The Poisson's ratio, bulk modulus and minimum optical phonon frequency reported here for 12 crystals that contain arsenic are calculated values. They were obtained with tblite 0.8.0, using GFN1-xTB.

```
crystal           Poisson's ratio  bulk modulus (GPa)  min. optical phonon at Γ (cm⁻¹)
In4As3P (Pmm2)              0.376                  56                            12.57
In4As3P (I-42m)             0.368                  56                            18.84
Ga7SbAs5P (R3m)             0.300                  58                            22.74
In3As2P (Imm2)              0.363                  58                            26.34
Al4Ga3As7 (R3m)             0.300                  63                            28.69
In5AsP4 (Cm)                0.340                  64                            36.69
Al8As7P (Pmm2)              0.316                  68                            43.71
Al4Ga2As5P (Cm)             0.295                  65                            47.24
Al4GaAs5 (Imm2)             0.309                  65                            53.43
Al4Ga4As3P5 (Cm)            0.273                  65                            54.02
AlB3AsP3 (P3m1)             0.232                 121                            67.54
Al4AsP3 (P-4m2)             0.284                  70                            74.77
```

In general, a higher bulk modulus is accompanied by a higher minimum optical phonon frequency. This trend is not followed by Al8As7P and Al4GaAs5. For Al8As7P, the bulk modulus is 68 GPa and the minimum optical phonon frequency is 43.71 cm⁻¹, while for Al4GaAs5 they are 65 GPa and 53.43 cm⁻¹. Thus the bulk modulus of Al8As7P is higher, but its minimum optical phonon frequency is lower. From calculations of this kind it is not apparent whether all of these crystals can be made. Some of them exist only on paper.